Crystals of space group Amm2: minimum optical phonon frequency, Debye temperature and density

We ran MACE-MPA-0 calculations in MACE for 16 crystals of space group Amm2. The table shows the resulting minimum optical phonon frequency, Debye temperature and density.

\begin{tabular}{lrrr}
\hline
crystal & min. optical phonon at Γ (cm⁻¹) & elastic Debye temperature (K) & density (g/cm³) \\
\hline
W2MoN3 & 114.25 & 600.59 & 14.21 \\
Ta3Nb3Si4 & 90.54 & 473.89 & 10.04 \\
In2Ag8AuSb & 34.85 & 156.96 & 9.98 \\
Co3Pd2MoSi3 & 101.41 & 442.89 & 8.49 \\
KHf2BiO6 & 39.19 & 402.52 & 8.02 \\
ZrSiPb2O6 & 43.07 & 299.43 & 7.39 \\
Al3CoRhRu & 140.74 & 568.41 & 7.33 \\
La2Al4Ni3Ag3 & 58.97 & 306.70 & 6.69 \\
ScTaSn2O6 & 52.79 & 300.63 & 6.40 \\
Cu4Hg2GeSnTe8 & 28.96 & 168.70 & 6.33 \\
Ga3InAsN3 & 74.64 & 334.03 & 5.99 \\
ScTaGe2O6 & 73.13 & 326.49 & 5.59 \\
Mg2ZnHgO4 & 33.32 & 305.03 & 5.50 \\
BaSiO3 & 123.31 & 430.38 & 5.08 \\
KScSn2O6 & 57.39 & 480.20 & 5.00 \\
Cd2SeSO8 & 52.68 & 308.26 & 4.40 \\
\hline
\end{tabular}

The minimum optical phonon frequency tends to follow the Debye temperature. Higher values of one mostly come with higher values of the other. Compare KHf2BiO6 (Debye temperature 402.52 K, minimum optical phonon frequency 39.19 cm⁻¹) with La2Al4Ni3Ag3 (Debye temperature 306.70 K, minimum optical phonon frequency 58.97 cm⁻¹). Here the crystal with the higher Debye temperature has the lower minimum optical phonon frequency. Al3CoRhRu has the highest minimum optical phonon frequency here (140.74 cm⁻¹). Cu4Hg2GeSnTe8 has the lowest (28.96 cm⁻¹).